This table holds density, formation energy and volume per atom for 12 crystals of four elements. The values come from PBEsol calculations in VASP. No calculation enters the mean atomic mass, which follows from the formula.

```
crystal,structure,density (g/cm³),formation energy (eV/atom),mean atomic mass (u),volume per atom (Å³)
TaWMo2C4,P-6m2,10.377,-0.07,75.6,12.10
Li2NbVS6,R-3,3.388,-0.88,35.0,17.16
In2Ag5Au2Pd,Pm,12.019,-0.03,126.9,17.54
ErY3Ni4Sb4,P-43m,7.787,-0.93,96.3,20.54
ZnCdSeS,I2_12_12_1,5.110,-0.65,72.2,23.47
Mg2CdCoO4,Pm,4.615,-1.72,35.5,12.77
Mg2In2HgBi,Pm,7.798,-0.11,114.6,24.41
Sr3Sc2HfO9,P-3m1,5.451,-3.07,45.0,13.71
ZrMn2PbO6,R3,7.142,-2.06,50.4,11.73
Li4MgRh2Pb,R3m,6.320,-0.24,58.1,15.27
GaB3P2N2,Amm2,3.857,-0.11,24.0,10.34
InAgSeS,I2_12_12_1,5.440,-0.40,83.4,25.47
```

Density and mean atomic mass mostly rise together here. ZrMn2PbO6 runs against this: its density is higher than that of InAgSeS (7.142 g/cm³ against 5.440 g/cm³), but its mean atomic mass is lower (50.4 u against 83.4 u). InAgSeS has heavier atoms than ZrMn2PbO6 but is still less dense. The cause is the larger room each atom of InAgSeS takes up, 25.47 Å³ compared with 11.73 Å³.